# Point defects in crystals that contain aluminium: change in volume per atom and maximum atomic spin moment

Here we look at 12 point defects in crystals that contain aluminium. For each of them the table gives the change in volume per atom and maximum atomic spin moment, calculated with PBEsol in Quantum ESPRESSO.

| crystal | crystal structure | defect | change in volume (%) | max. spin moment of an atom (μB) |
|---|---|---|---|---|
| LaAlO3 | Cmcm | Ge-doped, cell of 30 atoms | 0.64 | 0.151 |
| Al2CoNi | P4/mmm | Zn-doped, cell of 32 atoms | 1.66 | 0.477 |
| Mn2AlB2 | Cmmm | Cu-doped, cell of 25 atoms | 1.16 | 0.504 |
| SrLaAlO4 | I4mm | N-doped, cell of 35 atoms | 0.62 | 0.563 |
| Al3B5N8 | Cm | S-doped, cell of 32 atoms | 7.21 | 0.111 |
| AlB2N3 | I-4m2 | Cd-doped, cell of 30 atoms | 2.85 | 0.092 |
| MnAlNi2 | Heusler | 12.5% Cr | 0.07 | 3.183 |
| Al3GaO6 | R3 | Hg-doped, cell of 40 atoms | 2.68 | 0.178 |
| YAl3N4 | Cm | 12.5% C | 1.39 | 0.421 |
| AlRu | CsCl type | Fe-doped, cell of 32 atoms | -0.28 | 2.254 |
| Al2O3 | R-3c | N-doped, cell of 40 atoms | 0.66 | 0.544 |
| Y2ScAlN4 | R3m | C-doped, cell of 32 atoms | 0.82 | 0.358 |

There is a tendency in the table for the maximum atomic spin moment to be smaller where the change in volume per atom is larger. We should not read too much into this tendency. For Zn-doped Al2CoNi the change in volume per atom is 1.66 % and for Ge-doped LaAlO3 it is 0.64 %, so Zn-doped Al2CoNi has the larger change in volume per atom. Its maximum atomic spin moment, however, is larger, at 0.477 μB against 0.151 μB. The change in volume per atom of S-doped Al3B5N8, 7.21 %, is the largest in the table, while that of Fe-doped AlRu, -0.28 %, is the smallest. If we take the 3 crystals that contain boron, their mean change in volume per atom is 3.74 %. For the remaining crystals it is 0.92 %.